A table of substitution energy, change in volume per atom and distance to the site's neighbours for tin-doped crystals

Using Quantum ESPRESSO at the PBEsol level, the substitution energy, change in volume per atom and distance to the site's neighbours were worked out for 6 tin-doped crystals, as the table shows.

| crystal | crystal structure | defect | substitution energy (eV) | change in volume (%) | mean distance to neighbours (Å) |
|---|---|---|---|---|---|
| ZrTi2N3 | I4/mmm | Sn-doped, cell of 30 atoms | 6.184 | 2.260 | 2.205 |
| Si3GeO8 | C2 | Sn-doped, cell of 24 atoms | 4.785 | 3.752 | 1.929 |
| Ga2InN3 | P6_3mc | Sn-doped, cell of 36 atoms | 1.921 | 2.403 | 2.118 |
| AlRu | R-3m | Sn-doped, −1.5% biaxial strain in the (111) plane, cell of 32 atoms | 1.330 | 0.934 | 2.608 |
| InAlN2 | P3m1 | Sn-doped, cell of 36 atoms | 0.842 | 0.506 | 2.080 |
| Ti3Sb | Pm-3n | Sn-doped, cell of 32 atoms | 0.345 | 0.167 | 2.899 |

Crystals with a larger change in volume per atom mostly had a higher substitution energy as well. Not every pair followed this tendency. Sn-doped Si3GeO8 had the larger change in volume per atom (3.752 % against 2.260 % for Sn-doped ZrTi2N3), yet its substitution energy was lower: 4.785 eV against 6.184 eV.